## Survey of crystals with the wurtzite structure: lattice thermal conductivity at 300 K and lattice parameter c

Calculations with PET-OMat-S+D3(BJ) in UPET give the lattice thermal conductivity at 300 K and lattice parameter c of the 8 crystals with the wurtzite structure listed below.

```
crystal,lattice thermal conductivity at 300 K (W/(m K)),c (Å)
BP,421,5.258
SiC,523,5.034
GaP,108,6.333
GaAs,32,6.605
ZnO,47,5.266
CdS,13,6.755
InN,113,5.752
MgSe,16,6.754
```

There is a tendency for the lattice thermal conductivity at 300 K to be lower in crystals whose lattice parameter c is larger. Compare GaP with ZnO: a larger lattice parameter c for GaP (6.333 Å against 5.266 Å) comes with a higher lattice thermal conductivity at 300 K (108 W/(m K) against 47 W/(m K)). The lattice parameter c ranges from 5.034 Å for SiC to 6.755 Å for CdS.